Results for point defects in crystals that contain sulfur: change in volume per atom and distance to the site's neighbours

The table lists the change in volume per atom and distance to the site's neighbours of 16 point defects in crystals that contain sulfur, calculated with PBE+D3(BJ) in the unnamed plane-wave code.

| crystal | crystal structure | defect | change in volume (%) | mean distance to neighbours (Å) |
|---|---|---|---|---|
| Pt2TeSe2S | Pm | As-doped, cell of 24 atoms | -0.23 | 2.5440 |
| PtSeS | P3m1 | 16.7% Cl | 2.69 | 2.5826 |
| Bi2Sb2Te5S | Pm | Br-doped, cell of 40 atoms | 1.10 | 3.1024 |
| GaIn3Se3S | P3m1 | I-doped, cell of 32 atoms | 1.71 | 2.9867 |
| Pt2Se3S | P3m1 | 8.33% Sb | 1.07 | 2.6379 |
| WMoS4 | P-6m2 | 11.1% Sb, +2.25% biaxial strain in the (0001) plane | -0.34 | 2.5472 |
| TiPdMoS6 | Cm | Sb-doped, cell of 45 atoms | 0.77 | 2.8210 |
| NbMo3S8 | P-6m2 | 4.17% P | -0.62 | 2.4197 |
| Hf2TeSe2S | P3m1 | 25% Br | -0.65 | 2.7634 |
| TiSnS4 | P2/m | Hf-doped, cell of 24 atoms | 2.57 | 2.5518 |
| ReMo3S8 | Imm2 | 12.5% Sb | 4.70 | 2.7454 |
| Sb2TeSeS | P2/m | 25% Hg | -2.47 | 2.9838 |
| NbWSeS3 | P3m1 | As-doped, cell of 24 atoms | 0.02 | 2.5436 |
| Mo4SeS7 | P3m1 | Sb-doped, cell of 48 atoms | 1.42 | 2.6470 |
| TaMo3Se2S6 | Pm | Br-doped, cell of 24 atoms | 1.48 | 2.6045 |
| HfSeS | Cm | 11.1% Sb | -0.04 | 2.8793 |

No consistent trend links the change in volume per atom to the distance to the site's neighbours across these crystals. At 3.1024 Å, the distance to the site's neighbours of Br-doped Bi2Sb2Te5S is the largest in the set. The distance to the site's neighbours of NbMo3S8 with 4.17% P, 2.4197 Å, is the smallest. The 4 crystals that contain tellurium have a mean distance to the site's neighbours of 2.8484 Å, against 2.6639 Å for the others.